**Crystals that contain boron: calculated mean nearest-neighbour distance and density**

For 7 crystals that contain boron, the table reports mean nearest-neighbour distance and density as obtained from calculations with PBEsol. These calculations were carried out in VASP 6.6.1.

| crystal | mean nearest-neighbour distance (Å) | density (g/cm³) |
|---|---|---|
| GaB2PN2 (I-4m2) | 1.7722 | 4.36 |
| B3As2N (Imm2) | 1.7542 | 5.06 |
| GaB3As2N2 (P3m1) | 1.8476 | 5.20 |
| Lu2YB6 (R-3m) | 2.1156 | 8.28 |
| RuWMoB2 (Cmmm) | 2.1599 | 12.24 |
| OsB2 (P6_3/mmc) | 1.9737 | 13.04 |
| MnCoPt2B2 (Cm) | 2.1063 | 13.68 |

Across the table, the mean nearest-neighbour distance is largest for RuWMoB2 and smallest for B3As2N. The two values are 2.1599 Å and 1.7542 Å. Where the density is higher, the mean nearest-neighbour distance is usually larger as well. OsB2 runs against this tendency when compared with Lu2YB6. Its density is higher, with 13.04 g/cm³ as opposed to 8.28 g/cm³. Its mean nearest-neighbour distance, however, is smaller, with 1.9737 Å as opposed to 2.1156 Å.